Calculated effective electron mass, effective hole mass and band gap of crystals that contain indium

The values of effective electron mass, effective hole mass and band gap in this table are calculated, not measured. They come from MVS runs in VASP 6.6.1 for 6 crystals that contain indium. r2SCAN was used for the preceding structure relaxation.

| crystal | electron mass (mₑ) | hole mass (mₑ) | band gap (eV) |
|---|---|---|---|
| ZnInAsSe (R3m) | 0.1 | 0.249 | 1.52 |
| LuInN2 (I4_1/amd) | 0.2 | 0.475 | 1.95 |
| YInN2 (I4_1/amd) | 0.2 | 0.657 | 2.11 |
| Al2InAsP2 (P3m1) | 0.3 | 0.339 | 1.99 |
| Be2InCuS4 (I-42m) | 0.3 | 0.701 | 2.57 |
| ScInN2 (I4_1/amd) | 0.6 | 0.585 | 2.34 |

- Where the effective hole mass is larger, the band gap is mostly larger too.
- Compare LuInN2 with Al2InAsP2. The effective hole mass of LuInN2 is larger, at 0.475 mₑ versus 0.339 mₑ. Its band gap, at 1.95 eV versus 1.99 eV, is smaller all the same.
- The largest band gap here is 2.57 eV, for Be2InCuS4. The smallest is 1.52 eV, for ZnInAsSe.

Not every crystal here is known to be makeable. Some of them exist only as calculations.